Here we collect 8 films that contain magnesium and list their surface energy and mean nearest-neighbour distance. All values were calculated with EAM, using LAMMPS.

```
crystal	crystal structure	film	surface energy (J/m²)	mean nearest-neighbour distance (Å)
MgPb2(11-20)	P-6m2	6.9 Å	0.442	3.241
MgPd2Pt5(100)	I4/mmm	9.7 Å	1.765	2.689
MgZr(11-20)	R-3m	6.1 Å	1.415	2.985
MgAg3(111)	Cu3Au type	7.1 Å	0.760	2.876
MgZr3(111)	Cu3Au type	10.2 Å	1.309	3.083
MgAl2(100)	Cmcm	8.3 Å	0.748	2.874
Mg5Pb(10-10)	P-62m	19.3 Å	0.452	3.196
MgPb(100)	Pmma	10.7 Å	0.435	3.235
```

As a rule, the crystals with a higher surface energy have a smaller mean nearest-neighbour distance, though the rule is not strict. The tendency does not hold everywhere. Take MgZr(11-20) and MgAl2(100): MgZr(11-20) has the higher surface energy, 1.415 J/m² against 0.748 J/m², but its mean nearest-neighbour distance of 2.985 Å is larger than the 2.874 Å of MgAl2(100).